The table lists the lattice parameter b and lattice parameter a of 6 crystals of space group Ama2 that contain nitrogen, which we calculate with PET-OMat-S in UPET. These calculations leave open whether every crystal here can be made. Some of them exist only on paper.

\begin{tabular}{lrr}
\hline
crystal & b (Å) & a (Å) \\
\hline
Al2GaBN4 & 6.029 & 6.0319 \\
Al2GaInN4 & 6.518 & 6.5141 \\
ScAl2InN4 & 6.699 & 6.6389 \\
AlGaIn2N4 & 6.765 & 6.7515 \\
MgGePb2N4 & 7.071 & 7.5597 \\
Ta3CN2 & 9.069 & 5.8696 \\
\hline
\end{tabular}

The lattice parameter a is largest for MgGePb2N4, at 7.5597 Å, and smallest for Ta3CN2, at 5.8696 Å. For these crystals, the lattice parameter b tells us little about the lattice parameter a: the two show no clear relation.